**Computed band gap and effective electron mass for crystals that contain aluminium**

We ran RPBE+D3 calculations in GPAW for 6 crystals that contain aluminium. The table shows the resulting band gap and effective electron mass. Before the calculations, the structures were relaxed with PBE. Unlike the other columns, the mean atomic mass follows directly from the formula.

| crystal | structure | band gap (eV) | mean atomic mass (u) | electron mass (mₑ) |
|---|---|---|---|---|
| AlGa3Se6 | Cm | 0.81 | 71.0 | 0.189 |
| AlGa3S6 | Cm | 1.23 | 42.9 | 0.187 |
| AlGa2P3 | P6_3mc | 1.54 | 43.2 | 0.342 |
| AlGa2N3 | P6_3mc | 2.45 | 34.7 | 0.207 |
| AlGa3O6 | Cm | 2.53 | 33.2 | 0.267 |
| LaLuAl2O6 | I-42m | 3.95 | 46.4 | 0.740 |

Crystals with a larger effective electron mass mostly have a larger band gap as well. Not all crystals follow this. AlGa3Se6 has a larger effective electron mass than AlGa3S6, 0.189 mₑ against 0.187 mₑ. Its band gap, 0.81 eV, is still smaller than the 1.23 eV of AlGa3S6. The effective electron mass is largest for LaLuAl2O6, with 0.740 mₑ, and smallest for AlGa3S6, with 0.187 mₑ. The effective electron mass follows no single direction down the group. The values are AlGa3O6 0.267 mₑ, AlGa3S6 0.187 mₑ, AlGa3Se6 0.189 mₑ.